Table of calculated lattice parameters a for crystals of space group Amm2

Listed below are the lattice parameters a of 7 crystals of space group Amm2, as calculated with Tersoff using LAMMPS 22 Jul 2025. The mean atomic mass depends only on the chemical formula and is therefore not a result of the calculations.

```
crystal,a (Å),mean atomic mass (u)
SiC,3.15,20.05
Si7C,3.57,26.08
Si7Ge,3.86,33.65
Si5Ge3,3.90,44.79
SiGe,3.92,50.36
SiGe7,3.98,67.06
Si3Ge5,4.00,55.93
```

The lattice parameter a is largest for Si3Ge5 (4.00 Å) and smallest for SiC (3.15 Å). The lattice parameters a and mean atomic masses in the table are broadly correlated: crystals with a larger lattice parameter a mostly show a higher mean atomic mass. Counter to this tendency, the mean atomic mass of Si3Ge5 (55.93 u) is lower than that of SiGe7 (67.06 u), even though the lattice parameter a of Si3Ge5 is larger (4.00 Å vs 3.98 Å).